A look at outward shift of the neighbours and density of states near the Fermi level in point defects in crystals that contain gallium

Here are 7 point defects in crystals that contain gallium, each with its outward shift of the neighbours and density of states near the Fermi level. The numbers come from calculations with r2SCAN+rVV10, run in the unnamed code.

| crystal | crystal structure | defect | mean outward shift of neighbours (Å) | DOS within 0.4 eV of the Fermi level (states/eV per atom) |
|---|---|---|---|---|
| Al3GaIn2As6 | C2/m | Al vacancy (site 2 of 2), cell of 35 atoms | -0.103 | 0.216 |
| ThGa | Pnma | Th vacancy (site 2 of 2), cell of 31 atoms | -0.021 | 0.823 |
| GaGe3BiTe6 | R3m | Ge vacancy (site 2 of 3), cell of 32 atoms | -0.017 | 0.317 |
| Li2Ga4PtRh | R-3m | Rh-on-Li antisite, cell of 32 atoms | 0.000 | 0.299 |
| SrGa2NiPt | P4/nmm | Ni-on-Ga antisite (4-fold site), cell of 30 atoms | 0.006 | 0.522 |
| Ga2GeSb2Te7 | P3m1 | Te-on-Sb antisite (site 2 of 2), cell of 36 atoms | 0.012 | 0.328 |
| GaFe3Co4 | P4/mmm | Ga-on-Fe antisite (site 3 of 3), cell of 32 atoms | 0.030 | 0.291 |

Of all the crystals here, the Th vacancy in ThGa has the highest density of states near the Fermi level, at 0.823 states/eV per atom. The Al vacancy in Al3GaIn2As6 has the lowest, at 0.216 states/eV per atom. The density of states near the Fermi level and the outward shift of the neighbours do not follow each other in any obvious way.